Crystals of three elements: maximum atomic spin moments

Using PBEsol+U in SIESTA, I worked out the maximum atomic spin moments for 11 crystals of three elements, and these calculated values make up the table below. All structures had first been relaxed with PBE, and these relaxed structures were then used for the calculations. The mean atomic mass is fixed by the formula, so it is not one of the calculated results.

| crystal | structure | max. spin moment of an atom (μB) | mean atomic mass (u) |
|---|---|---|---|
| FeHO2 | Pnma | 4.167 | 22.21 |
| RbNiCl3 | P6_3/mmc | 1.637 | 50.10 |
| Li2MnF6 | P-31c | 2.857 | 20.31 |
| TiNiO3 | R-3 | 1.697 | 30.91 |
| RbNiI3 | P6_3/mmc | 1.529 | 104.97 |
| KCoO2 | I-42d | 2.800 | 32.51 |
| MnGeO4 | Cmmm | 2.920 | 31.93 |
| MgCo7O8 | P3m1 | 2.744 | 35.30 |
| RbNiBr3 | P6_3/mmc | 1.600 | 76.77 |
| MgMnF4 | P4/mmm | 4.716 | 25.87 |
| MnZnF4 | P4/mmm | 4.718 | 32.72 |

Crystals whose mean atomic mass is higher mostly turn out to have a smaller maximum atomic spin moment. One exception concerns MnZnF4 and Li2MnF6. The mean atomic mass is higher for MnZnF4 (32.72 u) than for Li2MnF6 (20.31 u), while the maximum atomic spin moment of MnZnF4, at 4.718 μB, is larger than that of Li2MnF6, at 2.857 μB. For the 4 crystals that contain nickel, the average maximum atomic spin moment comes to 1.616 μB, against 3.560 μB for the remaining crystals. With nearly equal mean atomic mass, 32.51 u for KCoO2 and 32.72 u for MnZnF4, the two crystals still have a clearly different maximum atomic spin moment, 2.800 μB and 4.718 μB. Along RbNiCl3 1.637 μB, RbNiBr3 1.600 μB, RbNiI3 1.529 μB the maximum atomic spin moment drops with each step down the group.